# A look at maximum atomic spin moments across crystals that contain cobalt

We calculated maximum atomic spin moments for 8 crystals that contain cobalt with PBEsol, using CP2K 2026.2, and put the results in the table below. For the structures, we started from ones relaxed with r2SCAN. Just to be clear, the mean atomic mass comes from the formula, not from the calculations.

| crystal | structure | mean atomic mass (u) | max. spin moment of an atom (μB) |
|---|---|---|---|
| TaCo | WC type | 119.9 | 0.000 |
| CoPd8 | I4/mmm | 101.1 | 0.000 |
| LuCo5 | P6/mmm | 78.3 | 1.581 |
| Co4RuMo3 | C2 | 78.1 | 0.000 |
| Al6CoAg4Pt | P4/mmm | 70.6 | 0.000 |
| Al7Co5Pt2 | P2/m | 62.4 | 0.683 |
| Ba2CoMoO6 | Fm-3m | 52.6 | 2.692 |
| AlFeCo2 | Heusler | 50.2 | 2.741 |

LuCo5 and Co4RuMo3 show that matching mean atomic mass doesn't mean matching maximum atomic spin moment: 78.3 u and 78.1 u for mean atomic mass, but 1.581 μB and 0.000 μB for maximum atomic spin moment. Crystals with a higher mean atomic mass mostly have a smaller maximum atomic spin moment. One exception is LuCo5 against Al6CoAg4Pt: LuCo5 has the higher mean atomic mass (78.3 u versus 70.6 u), but its maximum atomic spin moment is larger, 1.581 μB versus 0.000 μB.